**Point defects in crystals that contain niobium: maximum atomic spin moment and maximum gap near the Fermi level**

This table gives calculated maximum atomic spin moment and maximum gap near the Fermi level for 6 point defects in crystals that contain niobium. The method is PW91, and the calculations were done in SIESTA 5.4.2. The structures were relaxed with a different method, PBE, before these calculations.

```
crystal	crystal structure	defect	max. spin moment of an atom (μB)	max. gap near the Fermi level (eV)
TaNbO5	Pmn2_1	N-doped, cell of 28 atoms	0.60	0.723
Nb3Ga3N8	Pm	Zn-doped, cell of 28 atoms	0.16	1.459
NbAlO4	C2/m	N-doped, cell of 48 atoms	0.64	2.005
Nb2O5	C2/c	O vacancy (next to 2 Nb), cell of 27 atoms	0.49	2.242
LiNbO3	R3c	Li vacancy, cell of 39 atoms	0.11	3.216
Li2TaNbO6	R3	Li vacancy (site 1 of 2), cell of 39 atoms	0.09	3.285
```

N-doped NbAlO4 has the largest maximum atomic spin moment in the table, 0.64 μB. The smallest maximum atomic spin moment belongs to the Li vacancy in Li2TaNbO6, at 0.09 μB. Crystals with a larger maximum atomic spin moment tend to have a smaller maximum gap near the Fermi level. Not every crystal fits. N-doped NbAlO4 has the larger maximum atomic spin moment (0.64 μB, against 0.60 μB for N-doped TaNbO5) but the larger maximum gap near the Fermi level (2.005 eV, against 0.723 eV).